Below are 19 crystals of space group Amm2 that contain aluminium with their Young's modulus, mean nearest-neighbour distance and transverse speed of sound. Every value comes from a PET-OMAD-S calculation in UPET.

```
crystal	Young's modulus (GPa)	mean nearest-neighbour distance (Å)	transverse speed of sound (km/s)
Sc6Al3GaN10	386.65	2.1207	5.974
Sc6AlGa3N10	369.56	2.1451	5.464
Sc3Ta3AlGaN2	184.74	2.2827	2.873
Zr5HfAl2N2	190.81	2.3706	3.301
Al4AsP3	103.38	2.3784	3.851
Al2InBSb2As2	78.16	2.3859	2.492
Al4BiP3	82.02	2.4125	2.910
Al4As3P	94.98	2.4158	3.311
Al2In2SbP3	77.10	2.4624	2.667
Al2Ga2Sb3P	73.39	2.5195	2.490
Al3GaSb3P	72.54	2.5245	2.578
Al4Sb3P	73.47	2.5247	2.701
Al2In2BiAs3	59.61	2.5547	2.051
AlIn3Sb2P2	62.67	2.5590	2.198
Al2In2Sb3As	61.89	2.6264	2.187
La2Al4Cu3Ag3	106.20	2.6816	2.428
AlIn3Sb3As	56.00	2.6865	2.014
TiTaAl4	184.33	2.7038	3.521
Mg5Al3	23.62	2.9763	1.976
```

- The Young's modulus and the transverse speed of sound tend to rise together: a higher Young's modulus usually comes with a higher transverse speed of sound.
- Compare La2Al4Cu3Ag3 with Al4Sb3P: a higher Young's modulus for La2Al4Cu3Ag3 (106.20 GPa against 73.47 GPa) comes with a lower transverse speed of sound (2.428 km/s against 2.701 km/s).
- Another exception: Sc3Ta3AlGaN2 has a higher Young's modulus than Al4AsP3 (184.74 GPa against 103.38 GPa), yet its transverse speed of sound is lower, 2.873 km/s compared with 3.851 km/s.
- A mean transverse speed of sound of 4.770 km/s holds for the 3 crystals that contain scandium, against 2.667 km/s for the rest.
- The highest transverse speed of sound belongs to Sc6Al3GaN10 (5.974 km/s), the lowest transverse speed of sound to Mg5Al3 (1.976 km/s).